Calculated formation energy, density and mean nearest-neighbour distance of crystals of four elements

The following table gathers calculated formation energy, density and mean nearest-neighbour distance for 10 crystals of four elements. The calculations were performed in VASP 6.6.1 at the r2SCAN level. The mean atomic mass requires no calculation, being determined by the composition.

| crystal | formation energy (eV/atom) | mean atomic mass (u) | density (g/cm³) | mean nearest-neighbour distance (Å) |
|---|---|---|---|---|
| Ti2Al2RhRu3 (P4/mmm) | -0.87 | 69 | 8.267 | 2.586 |
| PtPb3TeSe3 (P4/mmm) | -0.29 | 148 | 8.992 | 2.951 |
| TiTaNbAl9 (Fmm2) | -0.44 | 47 | 4.989 | 2.698 |
| SrZrAl2O6 (R32) | -3.34 | 33 | 5.343 | 1.958 |
| AlGa3SbP5 (R3m) | -0.30 | 51 | 3.849 | 2.385 |
| HfTiW2O8 (P1) | -2.67 | 60 | 9.498 | 2.020 |
| Y2Sc5GaN8 (C222) | -1.81 | 37 | 4.998 | 2.258 |
| GaIn3Tl4Se8 (P-42m) | -0.67 | 116 | 6.821 | 2.761 |
| TiTa2MoC2 (P3m1) | -0.61 | 88 | 11.063 | 2.158 |
| BaLiCuO2 (P-4m2) | -1.84 | 48 | 4.923 | 1.978 |

In most cases, the crystal with the higher formation energy of a given pair is also the one with the larger mean nearest-neighbour distance. Compare AlGa3SbP5 with GaIn3Tl4Se8. With -0.30 eV/atom against -0.67 eV/atom, AlGa3SbP5 has a higher formation energy, yet its mean nearest-neighbour distance of 2.385 Å is smaller than the 2.761 Å of GaIn3Tl4Se8. A mean formation energy of -2.62 eV/atom is found for the 3 crystals that contain oxygen, and one of -0.71 eV/atom for the remaining crystals. These results do not show that all of the crystals can be made. Some of them have so far been described only on paper.